I ran LDA calculations in Quantum ESPRESSO 7.5 for 14 films with (11-20) faces that contain oxygen, and the table collects the resulting minimum direct gap and electron affinity.

```json
[
  {"crystal": "NaNbO3(11-20)", "crystal structure": "R3c", "film": "5.4 Å", "minimum direct gap (eV)": 3.407, "electron affinity (eV)": 2.56},
  {"crystal": "AlGaO3(11-20)", "crystal structure": "R3c", "film": "9.7 Å", "minimum direct gap (eV)": 2.377, "electron affinity (eV)": 4.99},
  {"crystal": "KScO2(11-20)", "crystal structure": "R-3m", "film": "4.8 Å", "minimum direct gap (eV)": 2.305, "electron affinity (eV)": 1.70},
  {"crystal": "ZnCdO2(11-20)", "crystal structure": "R3m", "film": "8.3 Å", "minimum direct gap (eV)": 0.739, "electron affinity (eV)": 5.22},
  {"crystal": "GaAgO2(11-20)", "crystal structure": "P3m1", "film": "7.7 Å", "minimum direct gap (eV)": 0.910, "electron affinity (eV)": 5.42},
  {"crystal": "ScZnAlO4(11-20)", "crystal structure": "R3m", "film": "4.8 Å", "minimum direct gap (eV)": 2.993, "electron affinity (eV)": 3.09},
  {"crystal": "Li2NbBiO6(11-20)", "crystal structure": "R-3", "film": "7.7 Å", "minimum direct gap (eV)": 1.053, "electron affinity (eV)": 6.24},
  {"crystal": "LiTaO3(11-20)", "crystal structure": "R3c", "film": "5.1 Å", "minimum direct gap (eV)": 3.884, "electron affinity (eV)": 2.73},
  {"crystal": "ScInO3(11-20)", "crystal structure": "R3c", "film": "8.0 Å", "minimum direct gap (eV)": 2.308, "electron affinity (eV)": 4.45},
  {"crystal": "LiGaO2(11-20)", "crystal structure": "R-3m", "film": "8.7 Å", "minimum direct gap (eV)": 2.759, "electron affinity (eV)": 3.51},
  {"crystal": "InGaZnO4(11-20)", "crystal structure": "R3m", "film": "6.6 Å", "minimum direct gap (eV)": 1.795, "electron affinity (eV)": 4.93},
  {"crystal": "ScAlCu2O4(11-20)", "crystal structure": "P-3m1", "film": "4.5 Å", "minimum direct gap (eV)": 1.524, "electron affinity (eV)": 3.06},
  {"crystal": "MgGaInO4(11-20)", "crystal structure": "R3m", "film": "6.6 Å", "minimum direct gap (eV)": 1.966, "electron affinity (eV)": 4.47},
  {"crystal": "La2AlGaO6(11-20)", "crystal structure": "R-3", "film": "10.8 Å", "minimum direct gap (eV)": 3.372, "electron affinity (eV)": 3.22}
]
```

The largest minimum direct gap in the table belongs to LiTaO3(11-20), at 3.884 eV, and the smallest to ZnCdO2(11-20), at 0.739 eV. The minimum direct gap and the electron affinity largely move against each other: the larger the one, the smaller the other, as a rule. The tendency does not hold for AlGaO3(11-20) compared with ScAlCu2O4(11-20). Although the minimum direct gap of AlGaO3(11-20) is larger (2.377 eV against 1.524 eV), its electron affinity, 4.99 eV, is larger than the 3.06 eV of ScAlCu2O4(11-20). KScO2(11-20) and ScInO3(11-20) have almost the same minimum direct gap, 2.305 eV and 2.308 eV, but clearly different electron affinities: 1.70 eV and 4.45 eV.